# Overview of films with (001) faces that contain oxygen with calculated mean nearest-neighbour distance, ionisation energy and band gap

Below are 9 films with (001) faces that contain oxygen, each with its mean nearest-neighbour distance, ionisation energy and band gap as calculated with r2SCAN in the unnamed plane-wave code.

```
crystal,crystal structure,film,mean nearest-neighbour distance (Å),ionisation energy (eV),band gap (eV)
HfO2(001),rutile,4.8 Å,1.99,4.938,3.1
Ag2SeO4(001),Fddd,9.4 Å,1.86,6.579,1.3
Ge2SnO6(001),C2/c,5.3 Å,1.78,7.272,1.8
Th2CeO6(001),Immm,17.5 Å,2.34,4.622,2.0
PbSeO3(001),P2_1/m,6.4 Å,1.85,6.026,4.2
TiO2(001),I4_1/amd,19.4 Å,1.93,6.461,1.8
HfTiO4(001),P2/c,7.7 Å,1.94,6.303,2.7
Li2O(001),Pnma,8.7 Å,1.88,3.904,3.0
CO2(001),P4_12_12,4.2 Å,1.29,9.412,5.9
```

In general, the ionisation energy falls as the mean nearest-neighbour distance rises, although not in every case. The tendency does not hold between HfO2(001) and Li2O(001): the mean nearest-neighbour distance is 1.99 Å for HfO2(001) and 1.88 Å for Li2O(001), but the ionisation energy is 4.938 eV for HfO2(001) and 3.904 eV for Li2O(001), so HfO2(001) has the higher ionisation energy. The mean nearest-neighbour distance hardly separates Ag2SeO4(001) (1.86 Å) from Li2O(001) (1.88 Å), while the ionisation energy does: 6.579 eV against 3.904 eV.